Table of volume per atom and density for crystals of space group Cmmm that contain nitrogen

Volume per atom and density were calculated for 12 crystals of space group Cmmm that contain nitrogen with PBEsol in VASP and are collected below. Note on mean atomic mass: derived from the formula only. Calculations like these say nothing about whether each crystal can actually be made. Some of them exist only on paper.

```
crystal,volume per atom (Å³),mean atomic mass (u),density (g/cm³)
ScAlN2,12.781,25.0,3.25
ScTi3N4,9.698,30.6,5.23
Ti4CN,12.436,36.2,4.84
Ti2NbN3,9.744,38.4,6.55
AlGa4InN6,9.851,42.1,7.09
ScGa2InN4,10.834,44.4,6.81
Mo2Si2CN,11.588,45.7,6.55
Y3TiN4,12.850,46.3,5.99
Sr4MgZnN4,19.162,49.6,4.30
Ti3Nb2WN6,9.845,49.8,8.39
Mn2Zn2N,11.190,50.9,7.56
Zr2HfN3,11.649,67.2,9.57
```

Crystals with a higher mean atomic mass mostly have a higher density as well. Sr4MgZnN4 and Ti2NbN3 go against the trend. Mean atomic mass: 49.6 u and 38.4 u. Density: 4.30 g/cm³ and 6.55 g/cm³, so the density of Sr4MgZnN4 is lower. The volume per atom of Sr4MgZnN4 is 19.162 Å³, that of Ti2NbN3 is 9.744 Å³. This is why Sr4MgZnN4 ends up less dense than Ti2NbN3 despite its heavier atoms. One more deviation concerns Y3TiN4 and AlGa4InN6. Of the two, Y3TiN4 has the higher mean atomic mass, 46.3 u to 42.1 u. Its density (5.99 g/cm³) is nevertheless lower than that of AlGa4InN6 (7.09 g/cm³). Although the atoms of Y3TiN4 are heavier than those of AlGa4InN6, Y3TiN4 is less dense, because each atom takes up more room (12.850 Å³ against 9.851 Å³).